**Maximum shift of a host atom and gap between filled and empty levels across point defects in crystals that contain selenium**

Here 8 point defects in crystals that contain selenium appear with their maximum shift of a host atom and gap between filled and empty levels, each computed with GFN1-xTB using tblite.

| crystal | crystal structure | defect | max. shift of a host atom (Å) | gap between filled and empty levels (eV) |
|---|---|---|---|---|
| ZrSe2 | CdI2 type | F interstitial, cell of 25 atoms | 0.70 | 0.00 |
| NbSeS | – | Nb vacancy, sheet, cell of 35 atoms | 0.65 | 0.00 |
| W2Mo2Se7S | Cm | Li interstitial, cell of 25 atoms | 0.36 | 0.00 |
| W2MoSe2S4 | – | Se-on-W antisite (next to 4 S and 2 Se), sheet, cell of 27 atoms | 0.22 | 0.39 |
| W2Mo2Se5S3 | Pm | Se vacancy (site 2 of 5), cell of 23 atoms | 0.17 | 0.52 |
| W4Se3S5 | P3m1 | Se-on-W antisite (site 3 of 4), cell of 36 atoms | 0.11 | 0.00 |
| WSe2 | P6_3/mmc | Se vacancy, −4.5% biaxial strain in the (0001) plane, cell of 23 atoms | 0.09 | 0.25 |
| WMoSe3S | P3m1 | Mo-on-W antisite, cell of 24 atoms | 0.03 | 0.92 |

Crystals that contain molybdenum (4 of them) reach a mean gap between filled and empty levels of 0.46 eV, against 0.06 eV for the rest. Crystals with a larger gap between filled and empty levels mostly have a smaller maximum shift of a host atom. Compare the Se-on-W antisite in W2MoSe2S4 with the Se-on-W antisite in W4Se3S5: the Se-on-W antisite in W2MoSe2S4 has the larger gap between filled and empty levels (0.39 eV versus 0.00 eV) but the larger maximum shift of a host atom (0.22 Å versus 0.11 Å).